## Calculated volume per atom and formation energy for crystals of space group R-3m

Below are the volume per atom and formation energy of 15 crystals of space group R-3m. Every value was computed with LDA using CP2K.

| crystal | volume per atom (Å³) | formation energy (eV/atom) |
|---|---|---|
| Pb6As3P | 30.708 | 0.22 |
| As8Te9 | 26.037 | -0.01 |
| Bi4TeSe3 | 28.017 | -0.13 |
| In2Bi2Te3 | 30.607 | -0.22 |
| Ga2Te2Se | 23.864 | -0.24 |
| Bi2Te2Se | 31.186 | -0.27 |
| Mg6As3P | 22.741 | -0.37 |
| Ni3Pb2S2 | 16.374 | -0.40 |
| Sn2SeS | 24.364 | -0.43 |
| MgGeN2 | 9.242 | -0.67 |
| YScGa2N4 | 10.801 | -1.23 |
| Sc2Al2InN5 | 10.069 | -1.54 |
| YSc2InN4 | 12.006 | -1.70 |
| Ti5C2N3 | 9.301 | -1.76 |
| Sc4GaN5 | 10.551 | -1.99 |

In this set, Sc4GaN5 has the lowest formation energy, at -1.99 eV/atom, and Pb6As3P the highest formation energy, at 0.22 eV/atom. The formation energy and the volume per atom go roughly together in this table, in that a higher formation energy usually comes with a larger volume per atom. This does not hold for As8Te9 and Bi2Te2Se. The formation energy of As8Te9 is higher (-0.01 eV/atom against -0.27 eV/atom), but its volume per atom of 26.037 Å³ is smaller than the 31.186 Å³ of Bi2Te2Se. The mean formation energy is -1.48 eV/atom for the 6 crystals that contain nitrogen and -0.21 eV/atom for all the others.